This table brings together 6 crystals that contain zinc and their minimum direct gaps. The numbers come from SCAN calculations run in VASP. The crystal structures had been relaxed beforehand with PBE. We did not calculate the mean atomic mass. It is simply worked out from the chemical formula.

| crystal | structure | minimum direct gap (eV) | mean atomic mass (u) |
|---|---|---|---|
| MgZn2O3 | P6_3mc | 1.724 | 33.8 |
| LiZnSb | P6_3mc | 0.417 | 64.7 |
| Zn6TeSe2S3 | P3m1 | 0.533 | 64.5 |
| Mg2ZnO3 | Immm | 3.955 | 27.0 |
| ZnAs | Pbca | 0.855 | 70.2 |
| Mg6ZnCdSe8 | C2/m | 1.074 | 59.7 |

The minimum direct gap ranges from 0.417 eV for LiZnSb up to 3.955 eV for Mg2ZnO3. A larger minimum direct gap mostly goes with a lower mean atomic mass in this table, although the trend is not strict. Not all crystals follow this pattern. The minimum direct gap is larger for ZnAs (0.855 eV) than for LiZnSb (0.417 eV), whereas the mean atomic mass of ZnAs (70.2 u) is higher than that of LiZnSb (64.7 u). If we split the table, the 3 crystals that contain magnesium come to a mean minimum direct gap of 2.251 eV, against 0.602 eV for all others.